Table 1 lists the maximum zone-centre phonon frequency without LO shift, shear modulus, mean nearest-neighbour distance and bulk modulus of 14 crystals of space group C2. I calculated all values with MACE-MPA-0 in MACE.

```
crystal      max. phonon at Γ, no LO shift (cm⁻¹)  shear modulus (GPa)  mean nearest-neighbour distance (Å)  bulk modulus (GPa)
ScInSi2O7                                 1082.59                 64.7                                1.729                 150
LuScSi2O7                                 1064.46                 70.0                                1.735                 153
LaScSi2O7                                  939.82                 57.0                                1.748                 133
LiAl4Ag3O8                                 823.09                 34.1                                1.892                  95
HfWO5                                      922.11                 64.9                                1.922                 121
Lu2TaNbO8                                  788.81                 70.4                                1.969                 159
Mg2SiSnP4                                  418.65                 27.4                                2.381                  77
MgZn4CdS6                                  330.82                 25.8                                2.382                  65
MgZn4CdSe6                                 270.62                 21.0                                2.514                  51
CoNi3Pd2                                   250.19                 65.6                                2.562                 184
TiTa2Si4Ge2                                363.84                131.9                                2.584                 199
Cu4AgSn                                    197.08                 27.8                                2.655                 109
HfNbSi2Ge2                                 309.17                102.7                                2.659                 168
HfTiGa2As2                                 199.42                 56.5                                2.703                 101
```

The bulk modulus ranges from 51 GPa for MgZn4CdSe6 to 199 GPa for TiTa2Si4Ge2. I observe a general tendency for the bulk modulus to be higher in crystals whose shear modulus is higher, with some exceptions.

An exception is Lu2TaNbO8: its shear modulus of 70.4 GPa is higher than that of CoNi3Pd2 (65.6 GPa), but its bulk modulus is lower, 159 GPa compared with 184 GPa. The 3 crystals that contain magnesium have a mean bulk modulus of 64 GPa, compared with 143 GPa for the remaining ones. Whether all of these crystals can be prepared is not addressed by calculations of this type, and several of them have so far been proposed only on paper.